**Calculated minimum direct gap, transverse speed of sound, bulk modulus and longitudinal speed of sound of crystals that contain sulfur**

This table covers 13 crystals that contain sulfur. For each, it gives the minimum direct gap, transverse speed of sound, bulk modulus and longitudinal speed of sound. We calculated them with r2SCAN in the unnamed plane-wave code.

| crystal | minimum direct gap (eV) | transverse speed of sound (km/s) | bulk modulus (GPa) | longitudinal speed of sound (km/s) |
|---|---|---|---|---|
| FeTeS (Pmn2_1) | 0.93 | 3.7 | 116.28 | 5.91 |
| Zn6Se5S (R3) | 2.02 | 2.4 | 66.89 | 4.58 |
| MgCd5SeS5 (P31m) | 1.84 | 2.0 | 58.34 | 4.25 |
| Zn4TeSe2S (I-42m) | 1.88 | 2.4 | 63.55 | 4.47 |
| Be3CdSeS3 (R3m) | 1.46 | 3.4 | 77.84 | 5.99 |
| Zn3TeS2 (P3m1) | 0.77 | 2.5 | 64.92 | 4.71 |
| MgCdS2 (P-3m1) | 2.10 | 2.6 | 79.80 | 5.25 |
| MgCdS2 (P-4m2) | 2.63 | 2.3 | 59.98 | 4.95 |
| CdHgTeS (P-4m2) | 0.15 | 1.4 | 48.19 | 3.15 |
| FeRuS4 (P2/m) | 1.51 | 4.8 | 161.31 | 7.73 |
| GaInS3 (R3c) | 0.99 | 2.2 | 80.85 | 4.89 |
| ZnCu2GeS4 (I-42m) | 0.77 | 2.9 | 83.29 | 5.49 |
| Mg6Se5S (R3) | 3.42 | 2.4 | 51.05 | 4.92 |

In this set, the bulk modulus does not follow the minimum direct gap in any clear way. The minimum direct gap is largest for Mg6Se5S, at 3.42 eV. It is smallest for CdHgTeS, at 0.15 eV. We can split the table in two. The 4 crystals that contain magnesium average 2.50 eV in minimum direct gap. The others average 1.16 eV.